Values of minimum optical phonon frequency and Debye temperature are given for 10 crystals of space group R-3m. All were obtained from PBEsol calculations performed with SIESTA.

```json
[
  {"crystal": "MgZnO2", "min. optical phonon at Γ (cm⁻¹)": 177, "elastic Debye temperature (K)": 634.97},
  {"crystal": "SrSi2", "min. optical phonon at Γ (cm⁻¹)": 129, "elastic Debye temperature (K)": 411.50},
  {"crystal": "NbPt", "min. optical phonon at Γ (cm⁻¹)": 104, "elastic Debye temperature (K)": 314.72},
  {"crystal": "CsCrS2", "min. optical phonon at Γ (cm⁻¹)": 75, "elastic Debye temperature (K)": 328.66},
  {"crystal": "Mg2TeSe", "min. optical phonon at Γ (cm⁻¹)": 75, "elastic Debye temperature (K)": 325.47},
  {"crystal": "CdSnF4", "min. optical phonon at Γ (cm⁻¹)": 67, "elastic Debye temperature (K)": 267.81},
  {"crystal": "Sn2SeS", "min. optical phonon at Γ (cm⁻¹)": 52, "elastic Debye temperature (K)": 271.90},
  {"crystal": "CaLi4CdSn2", "min. optical phonon at Γ (cm⁻¹)": 42, "elastic Debye temperature (K)": 265.23},
  {"crystal": "CaLi4CdSi2", "min. optical phonon at Γ (cm⁻¹)": 29, "elastic Debye temperature (K)": 319.49},
  {"crystal": "YPt3B", "min. optical phonon at Γ (cm⁻¹)": -122, "elastic Debye temperature (K)": 222.01}
]
```

The Debye temperature is highest for MgZnO2, at 634.97 K, and lowest for YPt3B, at 222.01 K. The Debye temperature and the minimum optical phonon frequency tend to increase together across the table. CaLi4CdSi2 and CdSnF4 are one exception. CaLi4CdSi2 has the higher Debye temperature of the two, 319.49 K compared with 267.81 K, while its minimum optical phonon frequency, 29 cm⁻¹, is lower than that of CdSnF4, 67 cm⁻¹. By convention, the table reports imaginary phonon frequencies with a negative sign. Any such frequency means that the structure is unstable in the form considered.